Crystals of space group P3m1 that contain phosphorus: minimum direct gap, density and lattice parameter a

Below are the minimum direct gap, density and lattice parameter a of 6 crystals of space group P3m1 that contain phosphorus. They were calculated, not measured. The method was AM05, and the program was VASP 6.6.1. The mean atomic mass depends only on the formula. It is not an output of the calculations.

```
crystal	minimum direct gap (eV)	density (g/cm³)	mean atomic mass (u)	a (Å)
In3AsP2	0.2	5.037	80	4.213
Ga3AsP2	1.2	4.566	58	3.900
GaBPN	0.5	4.456	31	3.178
AlInAsP	1.2	4.249	62	4.085
AlGaInP3	1.1	3.831	51	3.957
Al3AsP2	2.4	2.828	36	3.921
```

The lattice parameter a and the mean atomic mass tend to rise together. This holds for most, though not necessarily all, entries. An exception appears with AlGaInP3 and Ga3AsP2. With 3.957 Å, AlGaInP3 has the larger lattice parameter a, while Ga3AsP2 has 3.900 Å. The mean atomic mass of AlGaInP3, 51 u, is lower than the 58 u of Ga3AsP2.